We ran PET-OMat-S calculations in UPET 0.3.1 on 12 crystals of the Cu3Au type and collected their lattice parameter a, elastic constant C44 and bulk modulus in the table below.

\begin{tabular}{lrrr}
\hline
crystal & a (Å) & C44 (GPa) & bulk modulus (GPa) \\
\hline
YAu3 & 4.359 & 7.9 & 111.35 \\
VAu3 & 4.124 & 17.3 & 120.78 \\
HfAg3 & 4.238 & 32.3 & 102.23 \\
LaSn3 & 4.817 & 33.8 & 53.04 \\
Ag3Pt & 4.084 & 53.2 & 121.50 \\
Fe3Ag & 3.771 & 68.6 & 126.94 \\
Fe3Au & 3.770 & 73.6 & 127.81 \\
NiCu3 & 3.581 & 92.6 & 157.29 \\
ZrRu3 & 3.962 & 97.9 & 210.61 \\
PdRh3 & 3.856 & 132.2 & 220.29 \\
Co3W & 3.591 & 163.4 & 255.15 \\
Ru3Mo & 3.851 & 194.4 & 282.88 \\
\hline
\end{tabular}

There is a rough trend in the table: a higher bulk modulus mostly comes with a higher elastic constant C44. For YAu3 and LaSn3 the rule breaks down. The bulk modulus is 111.35 GPa for YAu3 and 53.04 GPa for LaSn3, while the elastic constant C44 is 7.9 GPa for YAu3 and 33.8 GPa for LaSn3, so the elastic constant C44 of YAu3 is lower. Of all the entries, Ru3Mo has the highest bulk modulus, at 282.88 GPa, and LaSn3 has the lowest, at 53.04 GPa.